Here are 8 crystals of space group R3m together with their minimum optical phonon frequency, mean nearest-neighbour distance and maximum zone-centre phonon frequency without LO shift. These values are calculated, not measured: the method is PBE+D3(BJ), and the program is VASP 6.6.1. The mean atomic mass listed here follows from the formula and does not depend on the calculations.

```json
[
  {"crystal": "AlGaO3", "mean atomic mass (u)": 28.94, "min. optical phonon at Γ (cm⁻¹)": 105.7, "mean nearest-neighbour distance (Å)": 1.86, "max. phonon at Γ, no LO shift (cm⁻¹)": 720.5},
  {"crystal": "LiInNCl", "mean atomic mass (u)": 42.80, "min. optical phonon at Γ (cm⁻¹)": 42.8, "mean nearest-neighbour distance (Å)": 2.29, "max. phonon at Γ, no LO shift (cm⁻¹)": 470.3},
  {"crystal": "Zn2AsI", "mean atomic mass (u)": 83.15, "min. optical phonon at Γ (cm⁻¹)": 37.7, "mean nearest-neighbour distance (Å)": 2.48, "max. phonon at Γ, no LO shift (cm⁻¹)": 261.5},
  {"crystal": "SnPbSbP", "mean atomic mass (u)": 119.66, "min. optical phonon at Γ (cm⁻¹)": 29.7, "mean nearest-neighbour distance (Å)": 2.65, "max. phonon at Γ, no LO shift (cm⁻¹)": 348.3},
  {"crystal": "GaTlTeSe", "mean atomic mass (u)": 120.17, "min. optical phonon at Γ (cm⁻¹)": 33.8, "mean nearest-neighbour distance (Å)": 2.66, "max. phonon at Γ, no LO shift (cm⁻¹)": 229.3},
  {"crystal": "AgBiAsI", "mean atomic mass (u)": 129.67, "min. optical phonon at Γ (cm⁻¹)": 52.6, "mean nearest-neighbour distance (Å)": 2.88, "max. phonon at Γ, no LO shift (cm⁻¹)": 176.3},
  {"crystal": "Bi2TeSeS", "mean atomic mass (u)": 131.32, "min. optical phonon at Γ (cm⁻¹)": 40.1, "mean nearest-neighbour distance (Å)": 2.90, "max. phonon at Γ, no LO shift (cm⁻¹)": 204.5},
  {"crystal": "Hg2TeSe", "mean atomic mass (u)": 151.94, "min. optical phonon at Γ (cm⁻¹)": 16.9, "mean nearest-neighbour distance (Å)": 2.72, "max. phonon at Γ, no LO shift (cm⁻¹)": 158.8}
]
```

As a rule, mean nearest-neighbour distance and mean atomic mass move together in this table. A larger mean nearest-neighbour distance tends to come with a higher mean atomic mass, though not in every case. A departure from this is found for AgBiAsI and Hg2TeSe. Although the mean nearest-neighbour distance of AgBiAsI is larger (2.88 Å versus 2.72 Å), its mean atomic mass is lower (129.67 u versus 151.94 u). The mean nearest-neighbour distance ranges from 1.86 Å for AlGaO3 up to 2.90 Å for Bi2TeSeS. These calculations say nothing about whether each crystal can be made, and a few exist only on paper.